10 point defects in crystals that contain phosphorus were calculated with PBEsol in Quantum ESPRESSO 7.5. The table gives their density of states near the Fermi level and maximum shift of a host atom.

| crystal | crystal structure | defect | DOS within 0.4 eV of the Fermi level (states/eV per atom) | max. shift of a host atom (Å) |
|---|---|---|---|---|
| NbP | WC type | Nb interstitial, cell of 37 atoms | 0.358 | 1.65 |
| In2BP2N | P3m1 | O interstitial, cell of 25 atoms | 0.096 | 0.79 |
| In2PN | P3m1 | P-on-In antisite (next to 3 N and 1 P), cell of 36 atoms | 0.167 | 0.56 |
| SrCuP | P6_3/mmc | Cu interstitial, cell of 25 atoms | 0.233 | 0.44 |
| Al2InPN2 | P3m1 | N vacancy (next to 3 Al and 1 In), cell of 23 atoms | 0.178 | 0.36 |
| RbTiPBr2 | P-6m2 | Ti-on-P antisite, cell of 35 atoms | 0.433 | 0.22 |
| Sr2Y2P2C | P-6m2 | C vacancy, cell of 27 atoms | 0.383 | 0.14 |
| ZrP | rock salt | Zr vacancy, cell of 31 atoms | 0.432 | 0.08 |
| MoP | WC type | P-on-Mo antisite, +2.4% biaxial strain in the (0001) plane, cell of 36 atoms | 0.448 | 0.07 |
| TaWMoP3 | Amm2 | W-on-Ta antisite, cell of 30 atoms | 0.408 | 0.03 |

The maximum shift of a host atom is largest for the Nb interstitial in NbP at 1.65 Å and smallest for the W-on-Ta antisite in TaWMoP3 at 0.03 Å. The maximum shift of a host atom and the density of states near the Fermi level tend to move in opposite directions across the table. Compare the Nb interstitial in NbP with the P-on-In antisite in In2PN: maximum shift of a host atom 1.65 Å and 0.56 Å, density of states near the Fermi level 0.358 states/eV per atom and 0.167 states/eV per atom. Here the larger maximum shift of a host atom comes with the higher density of states near the Fermi level.